The layer spacing, mean nearest-neighbour distance and ionisation energy of sheets that contain iodine

For 15 sheets that contain iodine I calculated the layer spacing, mean nearest-neighbour distance and ionisation energy with r2SCAN+D3(BJ), running the calculations in VASP 6.6.1. The results are in the table that follows.

| crystal | form | layer spacing (Å) | mean nearest-neighbour distance (Å) | ionisation energy (eV) |
|---|---|---|---|---|
| CuI | 5 layers | 6.279 | 2.64 | 4.792 |
| NbI2O | 3 layers | 7.443 | 2.33 | 5.479 |
| ZrIN | 2 layers | 9.508 | 2.42 | 6.138 |
| BiSbI6 | 3 layers | 6.980 | 3.04 | 6.285 |
| HgI2 | 2 layers | 6.362 | 2.83 | 6.295 |
| YSbI6 | 2 layers | 6.944 | 3.03 | 6.424 |
| MgZnI4 | 2 layers | 6.825 | 2.87 | 6.532 |
| BiIO | 2 layers | 9.321 | 2.69 | 6.579 |
| PbI2 | parallel, I over a deeper I | 7.122 | 3.24 | 6.591 |
| CdI2 | 3 layers | 6.950 | 3.00 | 6.602 |
| BiI3 | 2 layers | 7.031 | 3.09 | 6.692 |
| MgI2 | 2 layers | 6.916 | 2.92 | 6.711 |
| Mg4I5Br3 | 2 layers | 6.784 | 2.78 | 6.759 |
| LaIO | 2 layers | 9.186 | 2.75 | 6.815 |
| Mg3ICl5 | 2 layers | 6.347 | 2.54 | 7.508 |

Of all the crystals here, Mg3ICl5 has the highest ionisation energy (7.508 eV), while CuI has the lowest (4.792 eV). If I sort the crystals by ionisation energy, the mean nearest-neighbour distances show no clear pattern along the list. The 4 crystals that contain magnesium have a mean ionisation energy of 6.878 eV, the others one of 6.245 eV.